For 12 crystals of two elements I computed Poisson's ratio, mean nearest-neighbour distance and shear modulus at the WC level in GPAW. The table gives the values.

<table>
<tr><th>crystal</th><th>structure</th><th>Poisson's ratio</th><th>mean nearest-neighbour distance (Å)</th><th>shear modulus (GPa)</th></tr>
<tr><td>HgTe</td><td>zinc blende</td><td>0.352</td><td>2.8224</td><td>13.74</td></tr>
<tr><td>MgSe</td><td>zinc blende</td><td>0.360</td><td>2.5711</td><td>14.71</td></tr>
<tr><td>LiMg</td><td>CsCl type</td><td>0.233</td><td>2.9703</td><td>16.61</td></tr>
<tr><td>ZnAu</td><td>CsCl type</td><td>0.417</td><td>2.7195</td><td>24.94</td></tr>
<tr><td>ZnAg</td><td>CsCl type</td><td>0.393</td><td>2.7034</td><td>26.26</td></tr>
<tr><td>LaZn</td><td>CsCl type</td><td>0.288</td><td>3.1970</td><td>26.57</td></tr>
<tr><td>AlAs</td><td>wurtzite</td><td>0.277</td><td>2.4582</td><td>37.97</td></tr>
<tr><td>AlP</td><td>wurtzite</td><td>0.284</td><td>2.3676</td><td>44.13</td></tr>
<tr><td>GaP</td><td>wurtzite</td><td>0.260</td><td>2.3714</td><td>49.59</td></tr>
<tr><td>NbAs</td><td>I4_1md</td><td>0.272</td><td>2.6067</td><td>94.80</td></tr>
<tr><td>BP</td><td>wurtzite</td><td>0.136</td><td>1.9538</td><td>163.86</td></tr>
<tr><td>Be2C</td><td>antifluorite</td><td>0.091</td><td>1.8771</td><td>229.49</td></tr>
</table>

The largest value of mean nearest-neighbour distance in this set, 3.1970 Å, is that of LaZn. The smallest, 1.8771 Å, is that of Be2C. Sorting by shear modulus shows a tendency: the crystals with a higher shear modulus mostly have a smaller mean nearest-neighbour distance. An exception is LaZn: its shear modulus (26.57 GPa) is higher than that of MgSe (14.71 GPa), yet its mean nearest-neighbour distance (3.1970 Å) is larger than that of MgSe (2.5711 Å). Comparing NbAs with AlAs gives another exception. NbAs has the higher shear modulus, 94.80 GPa compared with 37.97 GPa. Its mean nearest-neighbour distance, however, is larger, with 2.6067 Å for NbAs and 2.4582 Å for AlAs. The series BP 1.9538 Å, AlP 2.3676 Å, GaP 2.3714 Å shows the mean nearest-neighbour distance rising at each step down the group.